Band gap, mean nearest-neighbour distance and density for a set of crystals that contain iodine

This table contains 10 crystals that contain iodine and their band gap, mean nearest-neighbour distance and density, each calculated with PBE in GPAW 26.7.0. With PBE, volumes tend to come out slightly too large, and densities correspondingly slightly too small.

| crystal | structure | band gap (eV) | mean nearest-neighbour distance (Å) | density (g/cm³) |
|---|---|---|---|---|
| Cu2IN | P-4m2 | 0.0 | 2.15 | 5.537 |
| Cs2InAgI6 | Fm-3m | 0.0 | 3.24 | 4.772 |
| CsPbI3 | P4/mbm | 1.5 | 3.39 | 4.713 |
| Cs2SnPbI6 | P4/m | 1.0 | 3.35 | 4.505 |
| CsGeI3 | P4/mbm | 0.6 | 3.22 | 4.497 |
| Rb2CdSnI6 | P4/m | 1.0 | 3.21 | 4.332 |
| MnHI | P6_3/mmc | 0.0 | 2.15 | 3.909 |
| SrICl | half-Heusler | 4.3 | 3.30 | 3.753 |
| Li4I3Cl | Pm-3m | 4.3 | 2.93 | 3.668 |
| RbSrIBr2 | P4/mmm | 3.7 | 3.29 | 3.269 |

The highest density in the table belongs to Cu2IN, at 5.537 g/cm³. The lowest density belongs to RbSrIBr2, at 3.269 g/cm³. As a rule, though with exceptions, the crystals with a larger band gap have a lower density. CsPbI3 and MnHI run against this tendency: CsPbI3 has the larger band gap (1.5 eV against 0.0 eV), yet its density is higher (4.713 g/cm³ against 3.909 g/cm³).